We calculated the minimum optical phonon frequency and elastic constant C33 of 6 crystals that contain tungsten with r2SCAN+D3(BJ) as implemented in the unnamed code, and the values are collected in the table. The values of mean atomic mass were taken from the formulas and were not part of the computed results.

```json
[
  {"crystal": "WTeSe", "structure": "P-6m2", "min. optical phonon at Γ (cm⁻¹)": 22, "C33 (GPa)": 51, "mean atomic mass (u)": 130},
  {"crystal": "WMoTe2Se2", "structure": "P-6m2", "min. optical phonon at Γ (cm⁻¹)": 25, "C33 (GPa)": 51, "mean atomic mass (u)": 115},
  {"crystal": "WSe2", "structure": "P6_3/mmc", "min. optical phonon at Γ (cm⁻¹)": 22, "C33 (GPa)": 53, "mean atomic mass (u)": 114},
  {"crystal": "WMoSe2S2", "structure": "P-6m2", "min. optical phonon at Γ (cm⁻¹)": 28, "C33 (GPa)": 54, "mean atomic mass (u)": 84},
  {"crystal": "W4TeS7", "structure": "P3m1", "min. optical phonon at Γ (cm⁻¹)": 17, "C33 (GPa)": 55, "mean atomic mass (u)": 91},
  {"crystal": "LiWO3", "structure": "R-3c", "min. optical phonon at Γ (cm⁻¹)": -131, "C33 (GPa)": 279, "mean atomic mass (u)": 48}
]
```

Crystals with a higher elastic constant C33 generally had a lower mean atomic mass, although the trend was not strict. For W4TeS7 and WMoSe2S2, the relation was reversed: W4TeS7 had the higher elastic constant C33 (55 GPa, compared with 54 GPa), yet its mean atomic mass (91 u) was higher than that of WMoSe2S2 (84 u). The 3 crystals that contain tellurium had a mean elastic constant C33 of 52 GPa, compared with 129 GPa for the remainder.

In the table, imaginary phonon frequencies were listed as negative numbers. Their presence showed that the structure was not stable in the form considered.